## Crystals of space group P6/mmm, calculated density and volume per atom

For 13 crystals of space group P6/mmm, the density and volume per atom given below were calculated with PBE, using the unnamed code. Unlike the other columns, the mean atomic mass is obtained directly from the formula and not from the calculations.

```
crystal	mean atomic mass (u)	density (g/cm³)	volume per atom (Å³)
Ir2O	133.48	16.4	13.5
WC2	69.29	12.8	9.0
TaW2Ge3	127.75	12.1	17.6
TaSi2	79.04	8.8	14.9
Ga2Mo	78.47	8.5	15.3
Cu2H3	26.02	4.7	9.2
ZrC4	27.85	4.4	10.6
Y3Mg2I2	81.30	3.4	39.2
Si2Ge2P	46.48	3.1	24.7
TiC	29.94	2.9	16.9
ScS4	34.64	2.7	21.3
Li3Sb	35.65	2.2	27.1
Na3B	19.95	1.2	28.4
```

Crystals with a larger volume per atom generally have a lower density. Contrary to this tendency, the density of TaW2Ge3 (12.1 g/cm³) is higher than that of ZrC4 (4.4 g/cm³), even though the volume per atom of TaW2Ge3 (17.6 Å³) is larger than that of ZrC4 (10.6 Å³). The higher density of TaW2Ge3 relative to ZrC4, despite its larger volume per atom, follows from its mean atomic mass: 127.75 u for TaW2Ge3 compared with 27.85 u for ZrC4. Of the crystals listed, Ir2O has the highest density (16.4 g/cm³) and Na3B the lowest (1.2 g/cm³).